# Films with (11-20) faces: surface energy and mean nearest-neighbour distance

Listed here are 15 films with (11-20) faces together with their surface energy and mean nearest-neighbour distance, each obtained from a PET-MAD-S 1.6 calculation in UPET 0.3.1.

| crystal | crystal structure | film | surface energy (J/m²) | mean nearest-neighbour distance (Å) |
|---|---|---|---|---|
| Ga2InSb2As(11-20) | P3m1 | 8.6 Å | 0.453 | 2.5882 |
| ZnS(11-20) | wurtzite | 5.8 Å | 0.537 | 2.2688 |
| In2SbP(11-20) | P3m1 | 8.9 Å | 0.403 | 2.6006 |
| Ru(11-20) | hcp | 4.1 Å | 3.329 | 2.4633 |
| Cd4Te3Se(11-20) | R3m | 4.6 Å | 0.239 | 2.6978 |
| Al2GaSb3(11-20) | P3m1 | 4.4 Å | 0.535 | 2.6139 |
| SnPbTeS(11-20) | R3m | 6.6 Å | 0.419 | 2.7299 |
| GaInF6(11-20) | R-3 | 7.8 Å | 0.843 | 1.8758 |
| ZrTiN2(11-20) | R-3m | 9.3 Å | 2.873 | 2.0996 |
| Ba2Li2CS(11-20) | P-6m2 | 6.2 Å | 0.544 | 2.3616 |
| AlGa2Sb3(11-20) | P3m1 | 6.6 Å | 0.620 | 2.6425 |
| GaAuTe2(11-20) | P3m1 | 8.8 Å | 0.096 | 2.6303 |
| LiVO2(11-20) | R-3m | 4.1 Å | 1.654 | 1.9164 |
| Al4AsP3(11-20) | R3m | 3.9 Å | 0.754 | 2.3045 |
| NbW2CN2(11-20) | P-6m2 | 7.2 Å | 3.087 | 2.1139 |

The surface energy and the mean nearest-neighbour distance largely move against each other, and a smaller mean nearest-neighbour distance is found mostly among the crystals whose surface energy is higher. Among the crystals that break the pattern are Ru(11-20) and GaInF6(11-20), where a higher surface energy for Ru(11-20) (3.329 J/m² against 0.843 J/m²) goes with a larger mean nearest-neighbour distance (2.4633 Å against 1.8758 Å). Another departure from the trend appears with AlGa2Sb3(11-20) and Ga2InSb2As(11-20). Although the surface energy of AlGa2Sb3(11-20) is higher (0.620 J/m² compared with 0.453 J/m² for Ga2InSb2As(11-20)), its mean nearest-neighbour distance (2.6425 Å) is larger than that of Ga2InSb2As(11-20) (2.5882 Å). The surface energy ranges from 0.096 J/m² for GaAuTe2(11-20) to 3.329 J/m² for Ru(11-20).